Crystals of space group P4/nmm that contain bismuth: elastic constant C13, Debye temperature, lattice parameter c and formation energy

The table below gives the elastic constant C13, Debye temperature, lattice parameter c and formation energy of 7 crystals of space group P4/nmm that contain bismuth, calculated with PBEsol in the unnamed code.

| crystal | C13 (GPa) | elastic Debye temperature (K) | c (Å) | formation energy (eV/atom) |
|---|---|---|---|---|
| LiCdBi | 29 | 165.32 | 6.991 | −0.2328 |
| ThBi2 | 45 | 169.79 | 9.175 | −0.5697 |
| ThBiTe | 44 | 182.86 | 9.086 | −0.9373 |
| CaCdBiF | 33 | 191.78 | 9.380 | −1.6099 |
| Gd2BiN | 24 | 216.91 | 8.977 | −1.3532 |
| CaLiBi | 22 | 237.10 | 7.430 | −0.8286 |
| CaMgBiF | 31 | 238.29 | 9.226 | −1.7594 |

Crystals with a higher formation energy tend, on the whole, to have a lower Debye temperature. For CaLiBi and CaCdBiF the tendency is reversed. The formation energy is −0.8286 eV/atom for CaLiBi and −1.6099 eV/atom for CaCdBiF, while the Debye temperature is 237.10 K and 191.78 K, so that the Debye temperature of CaLiBi is higher despite its higher formation energy. Taking separately the 3 crystals that contain calcium, I find a mean Debye temperature of 222.39 K, compared with 183.72 K for the other crystals.